**Maximum atomic spin moment, degree of spin polarisation near the Fermi level and density of states near the Fermi level in a set of crystals of two elements**

For 11 crystals of two elements, I computed the maximum atomic spin moment, degree of spin polarisation near the Fermi level and density of states near the Fermi level with GPAW at the PBE level, and the results are collected in the following table. The structures used here had previously been relaxed with PBEsol. Unlike the other columns, the mean atomic mass was not calculated but derived from the formula of each crystal.

| crystal | max. spin moment of an atom (μB) | mean atomic mass (u) | degree of spin polarisation (%) | DOS within 0.2 eV of the Fermi level (states/eV per atom) |
|---|---|---|---|---|
| MnFe3 (P4/mmm) | 2.3 | 56 | 41.3 | 0.980 |
| FeCo3 (Pmmm) | 2.5 | 58 | 54.7 | 0.965 |
| FeCu (WC type) | 2.3 | 60 | 31.2 | 0.785 |
| Fe3Ge (P6_3/mmc) | 2.1 | 60 | 25.7 | 0.652 |
| CoCu (P-3m1) | 1.6 | 61 | 45.6 | 0.559 |
| CoCu (NiAs type) | 1.6 | 61 | 65.1 | 0.985 |
| Co3Pd (Fm-3m) | 1.9 | 71 | 73.5 | 1.030 |
| LaCo5 (P6/mmm) | 1.5 | 72 | 79.8 | 1.549 |
| Co2Rh (I4/mcm) | 1.8 | 74 | 36.4 | 1.192 |
| HfFe2 (cubic Laves) | 1.7 | 97 | 2.3 | 0.793 |
| CoIr3 (Pmmm) | 1.2 | 159 | 4.1 | 1.064 |

Crystals with a higher mean atomic mass mostly have a smaller maximum atomic spin moment. Co2Rh does not fit this tendency: its mean atomic mass is higher than that of CoCu (P-3m1) (74 u against 61 u), yet its maximum atomic spin moment is larger (1.8 μB against 1.6 μB). Another case I found runs against the trend as well. For HfFe2 the mean atomic mass is 97 u and for LaCo5 it is 72 u, so HfFe2 has the higher mean atomic mass. Even so, the maximum atomic spin moment of HfFe2, 1.7 μB, is larger than that of LaCo5, 1.5 μB. At 2.5 μB, the maximum atomic spin moment of FeCo3 is the largest in the set. The smallest maximum atomic spin moment belongs to CoIr3, with 1.2 μB. Crystals that contain iron, of which there are 5, average 2.2 μB in maximum atomic spin moment, while the others average 1.6 μB.